Table of substitution energy, distance to the site's neighbours and change in volume per atom, antimony-doped crystals

The table lists substitution energy, distance to the site's neighbours and change in volume per atom for 10 antimony-doped crystals, calculated with HSE06 in the unnamed code.

| crystal | crystal structure | defect | substitution energy (eV) | mean distance to neighbours (Å) | change in volume (%) |
|---|---|---|---|---|---|
| WSi2 | I4/mmm | Sb-doped, cell of 48 atoms | 8.2 | 2.758 | 2.41 |
| FeSi | CsCl type | Sb-doped, cell of 32 atoms | 4.5 | 2.438 | 3.83 |
| Nb3S4 | P6_3/m | Sb-doped, cell of 28 atoms | 4.4 | 2.833 | 4.92 |
| TiFe4Si3 | P4/mmm | Sb-doped, cell of 32 atoms | 4.4 | 2.447 | 2.74 |
| Cu3AsS4 | Pmn2_1 | Sb-doped, cell of 32 atoms | 2.1 | 2.531 | 2.20 |
| Hf5Si3 | P6_3/mcm | Sb-doped, cell of 32 atoms | 0.8 | 2.965 | 1.48 |
| CuAgHgGeTe4 | I-4 | Sb-doped, cell of 32 atoms | 0.8 | 2.843 | 2.12 |
| SrAgBiSe3 | P2_1/m | Sb-doped, cell of 24 atoms | 0.5 | 2.922 | -0.33 |
| CaAu2Ge2 | I4/mmm | Sb-doped, cell of 25 atoms | -0.1 | 2.806 | 2.27 |
| Ti2Sn | P6_3/mmc | Sb-doped, cell of 36 atoms | -0.1 | 2.906 | -0.04 |

Change in volume per atom is largest for Sb-doped Nb3S4, at 4.92 %, and smallest for Sb-doped SrAgBiSe3, at -0.33 %. Crystals with a larger change in volume per atom mostly have a smaller distance to the site's neighbours. Sb-doped Nb3S4 and Sb-doped Cu3AsS4 break the pattern. Change in volume per atom: 4.92 % for Sb-doped Nb3S4, 2.20 % for Sb-doped Cu3AsS4. Distance to the site's neighbours: 2.833 Å for Sb-doped Nb3S4, 2.531 Å for Sb-doped Cu3AsS4, so the distance to the site's neighbours of Sb-doped Nb3S4 is larger. The defect energies are for neutral defects, with atoms exchanged with the pure elements.